With PBEsol in VASP 6.6.1, the band gap and density were calculated for 6 crystals that contain hydrogen. The table collects the results. The column for mean atomic mass comes straight from the formula of each crystal, not from the calculations. The band gaps here come from PBEsol, which usually gives smaller values than are measured.

```
crystal  structure  mean atomic mass (u)  band gap (eV)  density (g/cm³)
Ta2H         P-4m2                   121            0.0             15.8
LaH3         Fm-3m                    35            0.0              5.7
H2CI2         Fmm2                    54            2.7              4.1
TiH2        I4/mmm                    17            0.0              4.0
Na3HSe       Pm-3m                    30            2.8              2.7
HCl           I4mm                    18            5.1              1.5
```

Crystals with a larger band gap mostly have a lower density, though not every pair follows this. Not every pair follows this. H2CI2 has a larger band gap than TiH2, 2.7 eV against 0.0 eV, yet its density is higher: 4.1 g/cm³ against 4.0 g/cm³.